# Table of density of states near the Fermi level and work function for sheets that contain sulfur

I used GPAW with LDA to calculate the density of states near the Fermi level and work function of 6 sheets that contain sulfur. The table collects the results. Before the calculations, the crystal structures had been relaxed with PBE+D3(BJ).

\begin{tabular}{lrrr}
\hline
crystal & form & DOS within 0.2 eV of the Fermi level (states/eV per atom) & work function (eV) \\
\hline
NbS2 & 5 layers & 0.9 & 6.424 \\
Cr2SeS2 & parallel, S over S & 0.8 & 5.222 \\
TaS2 & parallel, S over S & 0.8 & 6.200 \\
MnS2 & parallel, S over Mn & 0.5 & 5.969 \\
ReMoSe2S2 & 2 layers & 0.4 & 4.505 \\
WMoTe2S2 & single layer & 0.3 & 5.079 \\
\hline
\end{tabular}

Crystals with a higher density of states near the Fermi level mostly have a larger work function as well. One deviation concerns Cr2SeS2 and MnS2: with 0.8 states/eV per atom against 0.5 states/eV per atom, Cr2SeS2 has the higher density of states near the Fermi level, yet its work function, 5.222 eV, is smaller than the 5.969 eV of MnS2. No crystal here has a density of states near the Fermi level above that of NbS2 (0.9 states/eV per atom) or below that of WMoTe2S2 (0.3 states/eV per atom).